The density and volume per atom of crystals that contain nitrogen

The following table holds results for 11 crystals that contain nitrogen, namely their density and volume per atom. These were computed with PBE in the unnamed code. The mean atomic mass is taken from the formula of each crystal and does not come from the calculations.

| crystal | structure | mean atomic mass (u) | density (g/cm³) | volume per atom (Å³) |
|---|---|---|---|---|
| Ta5N | P4/nmm | 153.13 | 16.1 | 15.8 |
| NaWN2 | P4/mmm | 58.71 | 7.8 | 12.5 |
| LaNbN3 | R3c | 54.77 | 6.7 | 13.7 |
| ZnSn2N3 | Imm2 | 57.47 | 6.3 | 15.1 |
| Ga4AsN3 | P-4m2 | 49.48 | 5.8 | 14.2 |
| LaAl3N2 | I4mm | 41.31 | 4.3 | 16.0 |
| YAl7N8 | Fmm2 | 24.36 | 3.7 | 10.9 |
| Zn2Si2N | P4/mmm | 40.19 | 3.4 | 19.5 |
| Si2N | antifluorite | 23.39 | 2.9 | 13.3 |
| Al8N5 | Cm | 21.99 | 2.8 | 12.9 |
| AlN | Pnma | 20.49 | 2.8 | 12.1 |

- Taken together, the 4 crystals in the table that contain aluminium have a mean density of 3.4 g/cm³. For the other crystals, the mean is 7.0 g/cm³.
- As a general tendency, the mean atomic mass and the density rise together: crystals whose mean atomic mass is higher usually have a higher density.
- This does not hold for ZnSn2N3 and LaNbN3. Although ZnSn2N3 has the higher mean atomic mass of the two (57.47 u against 54.77 u), its density is lower, at 6.3 g/cm³ against 6.7 g/cm³.
- With a volume per atom of 15.1 Å³ against 13.7 Å³ for LaNbN3, the atoms of ZnSn2N3 take up more room. This is why ZnSn2N3 is the less dense of the two even though its atoms are heavier, since density is the mean atomic mass divided by the volume per atom.

The densities here are likely slightly too low, since PBE usually gives volumes slightly larger than measured.